This table covers 14 crystals that contain potassium. For each, it gives the electronic permittivity, static permittivity, minimum direct gap and maximum zone-centre phonon frequency without LO shift, calculated with PBEsol in VASP.

| crystal | electronic relative permittivity | static relative permittivity | minimum direct gap (eV) | max. phonon at Γ, no LO shift (cm⁻¹) |
|---|---|---|---|---|
| CsKBr2 (P-3m1) | 2.67 | 6 | 4.2 | 123.5 |
| K2AgCl3 (P-3m1) | 3.03 | 7 | 2.7 | 203.6 |
| K2TiCl6 (Fm-3m) | 3.57 | 11 | 2.1 | 332.7 |
| K2PtCl6 (P4/mnc) | 3.45 | 8 | 1.7 | 342.6 |
| K2SnAs2S6 (P-3) | 6.30 | 12 | 1.6 | 387.4 |
| KZnF3 (cubic perovskite) | 2.40 | 10 | 5.4 | 422.1 |
| K4SnO4 (P-43m) | 3.06 | 17 | 2.6 | 592.5 |
| KLaTiO4 (P4/nmm) | 4.55 | 25 | 2.5 | 861.7 |
| KClO3 (Pnma) | 2.31 | 5 | 5.6 | 958.7 |
| K2MgH2F2 (I4/mmm) | 2.52 | 7 | 4.7 | 1055.7 |
| K2BaMgP2O8 (P-3m1) | 2.93 | 15 | 5.5 | 1089.1 |
| KBe2BO3F2 (R-3c) | 2.22 | 6 | 6.2 | 1298.0 |
| K2ZnC2O6 (R-3m) | 2.86 | 9 | 2.9 | 1401.4 |
| KCSN (Pbcm) | 2.96 | 6 | 4.0 | 2061.1 |

- In most cases, a larger minimum direct gap goes with a lower electronic permittivity.
- An exception is KLaTiO4. Its minimum direct gap of 2.5 eV is larger than the 1.7 eV of K2PtCl6. Its electronic permittivity of 4.55 is higher than the 3.45 of K2PtCl6.
- The 3 crystals that contain fluorine have a mean minimum direct gap of 5.4 eV. The others have a mean of 3.2 eV.